Each row gives formation energy and mean nearest-neighbour distance for one of 6 crystals that contain gallium. The numbers were calculated with PBE, using GPAW.

```
crystal,formation energy (eV/atom),mean nearest-neighbour distance (Å)
Ga3P2N (P3m1),-0.19,2.20
Ga3AlAs4 (Cm),-0.37,2.49
Li4GaIn3Se8 (R3m),-0.81,2.49
Zn4GaAuOs2 (R-3m),0.26,2.64
MgGa6Pd (P4/mmm),-0.20,2.64
SrZn2Ga2 (P4/nmm),-0.35,2.75
```

Zn4GaAuOs2 has the highest formation energy here (0.26 eV/atom). Li4GaIn3Se8 has the lowest (-0.81 eV/atom). In these crystals, mean nearest-neighbour distance and formation energy do not appear to be related in any clear way.